**Volume per atom, density and formation energy computed for a set of crystals that contain indium**

We calculated volume per atom, density and formation energy for 17 crystals that contain indium. All values come from WC calculations carried out in SIESTA 5.4.2.

```
crystal,volume per atom (Å³),density (g/cm³),formation energy (eV/atom)
InAg4Bi (R3),20.2,10.326,0.03
In2Ag9Sn (P-3m1),18.0,10.134,-0.03
InCu7Ag2Sn2 (P3m1),14.9,9.385,0.06
InNiCu (P3m1),14.5,9.024,0.26
In4AgAu (P4/mmm),24.1,8.791,-0.09
YScGaInN4 (P2/m),12.2,6.357,-1.10
Ga2InCu3O6 (C2/m),11.9,6.280,-1.27
ScIn5N6 (P31m),15.6,6.247,-0.44
InAgS2 (I4/mcm),20.2,5.891,-0.27
GaIn3Sb4 (Pmm2),33.6,5.561,-0.08
GaInSb2 (Ima2),32.1,5.528,-0.08
Ga2InSbAs2 (P3m1),27.1,5.369,-0.15
GaIn2AsP2 (P3m1),25.0,4.828,-0.22
In2S3 (R-3c),22.4,4.826,-0.64
ScInSiGeO7 (P1),12.3,4.583,-2.49
Sc5InN6 (Cm),13.5,4.342,-1.86
RbInS2 (I4/mcm),26.9,4.085,-1.02
```

As a rule, though not without exceptions, the density is higher for crystals whose formation energy is higher. The tendency does not hold for Ga2InSbAs2 and YScGaInN4. Although the formation energy of Ga2InSbAs2 is higher (-0.15 eV/atom compared with -1.10 eV/atom), its density of 5.369 g/cm³ is lower than the 6.357 g/cm³ of YScGaInN4.

The 5 crystals that contain silver have a mean density of 8.905 g/cm³, compared with 5.586 g/cm³ for the others. In density, the table spans from RbInS2, at 4.085 g/cm³, up to InAg4Bi, at 10.326 g/cm³.